## Net spin moment per atom and volume per atom for a set of crystals that contain iron

In this table, 12 crystals that contain iron appear with their net spin moment per atom and volume per atom. None of the numbers were measured. All were calculated with PBE in VASP.

| crystal | structure | net moment per atom (μB) | volume per atom (Å³) |
|---|---|---|---|
| ZrVFe | Amm2 | 0.000 | 15.3 |
| Sr2FeP3 | P2_1/c | 0.000 | 22.4 |
| LaFeRhGe4 | Pnma | 0.000 | 17.8 |
| TaFeAs | Pnma | 0.000 | 14.0 |
| HfCrFeGe2 | Pbcm | 0.081 | 14.4 |
| Fe4Ni2Ge5 | C2/m | 0.146 | 12.9 |
| FeRh3Pb5 | Fmmm | 0.229 | 21.7 |
| Al8Fe3Co2 | I-43m | 0.439 | 13.1 |
| TiFeCoCu | P4mm | 0.676 | 12.6 |
| Fe5Mo3 | Im-3m | 1.168 | 13.0 |
| Mn2Fe3Ni5 | P2/m | 1.808 | 11.7 |
| Fe5Ni3 | Cmmm | 1.882 | 11.5 |

Sorting by net spin moment per atom brings out a trend: the volume per atom is mostly smaller where the net spin moment per atom is larger, even if not in every case. One exception is FeRh3Pb5: its net spin moment per atom is larger than that of TaFeAs (0.229 μB against 0.000 μB), yet its volume per atom is larger, at 21.7 Å³ against 14.0 Å³. The 3 crystals that contain nickel have a mean net spin moment per atom of 1.279 μB. For the others, the mean is 0.288 μB.

Densities here are usually slightly too low, because PBE gives volumes slightly larger than measured.